Selected point defects in crystals that contain hydrogen and their calculated distance to the site's neighbours and maximum atomic spin moment

Calculations with r2SCAN in VASP 6.6.1 provided the distance to the site's neighbours and maximum atomic spin moment of the 14 point defects in crystals that contain hydrogen collected in the following table.

| crystal | crystal structure | defect | mean distance to neighbours (Å) | max. spin moment of an atom (μB) |
|---|---|---|---|---|
| Ba2H3NO6 | P-62m | K-doped, cell of 24 atoms | 2.93 | 0.1 |
| KPTeH2O3 | Cm | Ge-doped, cell of 32 atoms | 1.80 | 0.2 |
| Mg2OsH6 | Fm-3m | Li-doped, cell of 72 atoms | 2.33 | 0.2 |
| NaH | rock salt | Sn-doped, cell of 32 atoms | 2.55 | 0.2 |
| Li3AlH6 | R-3 | Ge-doped, cell of 40 atoms | 1.78 | 0.2 |
| NaHF2 | R-3m | Pb-doped, cell of 32 atoms | 2.61 | 0.3 |
| LiHS | Pmc2_1 | P-doped, cell of 24 atoms | 1.42 | 0.4 |
| CaHClO | P6_3mc | 12.5% P | 1.38 | 0.4 |
| MgH2 | rutile | Cu-doped, cell of 48 atoms | 1.77 | 0.4 |
| CsH | CsCl type | O-doped, cell of 32 atoms | 3.20 | 0.5 |
| CdH2O2 | – | N-doped, sheet, cell of 35 atoms | 1.02 | 0.5 |
| KVH3 | cubic perovskite | Mo-doped, cell of 40 atoms | 1.93 | 2.6 |
| CoH4Cl2O2 | C2/m | 12.5% Te | 2.35 | 2.7 |
| MnH4Cl2O2 | C2/m | Br-doped, cell of 36 atoms | 2.27 | 4.6 |

The maximum atomic spin moment does not follow the distance to the site's neighbours in any recognizable way across the crystals listed.